### Notes on maximum gap near the Fermi level and substitution energy of arsenic-doped crystals

This table holds the maximum gap near the Fermi level and substitution energy of 7 arsenic-doped crystals, calculated with PBEsol in VASP 6.6.1.

| crystal | crystal structure | defect | max. gap near the Fermi level (eV) | substitution energy (eV) |
|---|---|---|---|---|
| LaAlO3 | R-3c | As-doped, cell of 40 atoms | 1.9 | 10.44 |
| NaLuS2 | R-3m | As-doped, cell of 28 atoms | 1.6 | 3.43 |
| AlGa5N6 | R3 | As-doped, cell of 48 atoms | 1.7 | 3.37 |
| GeSiC2 | P-4m2 | As-doped, cell of 32 atoms | 0.5 | 3.01 |
| Cd6Se5S | P3m1 | As-doped, cell of 36 atoms | 0.4 | 2.01 |
| Cd4TeSe3 | Cm | As-doped, cell of 32 atoms | 0.2 | 1.88 |
| Al2In2SbP3 | Pm | As-doped, cell of 32 atoms | 0.7 | 0.10 |

Of all entries, As-doped LaAlO3 comes out with the highest substitution energy (10.44 eV). The lowest substitution energy is that of As-doped Al2In2SbP3, at 0.10 eV. As a rule in this table, a larger maximum gap near the Fermi level goes together with a higher substitution energy. As-doped Al2In2SbP3 and As-doped Cd6Se5S go against this. As-doped Al2In2SbP3 has the larger maximum gap near the Fermi level of the two, 0.7 eV compared with 0.4 eV, but its substitution energy, 0.10 eV, is lower than the 2.01 eV of As-doped Cd6Se5S. Defect energies are for neutral defects, with atoms exchanged with the pure elements.